The table lists 12 films with (10-10) faces with their electron affinity, ionisation energy and band gap. All values were calculated with LDA in VASP. We did not relax the structures again. They had been relaxed with PBEsol before.

| crystal | crystal structure | film | electron affinity (eV) | ionisation energy (eV) | band gap (eV) |
|---|---|---|---|---|---|
| GaN(10-10) | wurtzite | 11.0 Å | 4.4 | 6.044 | 1.63 |
| AlN(10-10) | wurtzite | 13.5 Å | 3.2 | 5.950 | 2.74 |
| ZnSe(10-10) | wurtzite | 10.4 Å | 4.2 | 5.847 | 1.61 |
| MgO(10-10) | wurtzite | 11.4 Å | 2.9 | 5.749 | 2.83 |
| InN(10-10) | wurtzite | 6.1 Å | 4.9 | 5.513 | 0.61 |
| CdTe(10-10) | wurtzite | 7.9 Å | 4.1 | 5.463 | 1.32 |
| BP(10-10) | wurtzite | 11.0 Å | 4.7 | 5.191 | 0.47 |
| PbSnS2(10-10) | R-3m | 7.1 Å | 4.5 | 5.173 | 0.68 |
| Sn3Te2Se(10-10) | P-3m1 | 7.6 Å | 4.7 | 5.029 | 0.38 |
| Ge(10-10) | P6_3/mmc | 10.4 Å, H-capped | 3.8 | 4.409 | 0.61 |
| CaLiP(10-10) | P-62m | 12.0 Å | 2.2 | 3.094 | 0.93 |
| Na3Bi(10-10) | P6_3/mmc | 4.7 Å | 2.7 | 2.937 | 0.20 |

The ionisation energy ranges from 2.937 eV for Na3Bi(10-10) to 6.044 eV for GaN(10-10). In most cases, a crystal with a larger band gap also has a higher ionisation energy. This is a tendency, not a law. Among the departures from this tendency is CaLiP(10-10). Its band gap of 0.93 eV exceeds the 0.47 eV of BP(10-10), whereas its ionisation energy (3.094 eV) is lower than the 5.191 eV found for BP(10-10). Compare MgO(10-10) with GaN(10-10) as well. Their band gaps are 2.83 eV and 1.63 eV, so the band gap of MgO(10-10) is larger. Their ionisation energies are 5.749 eV and 6.044 eV. The ionisation energy of MgO(10-10) is thus lower, which again goes against the trend. Split the table in two. The 3 crystals that contain nitrogen have a mean ionisation energy of 5.836 eV. The remaining ones average 4.766 eV.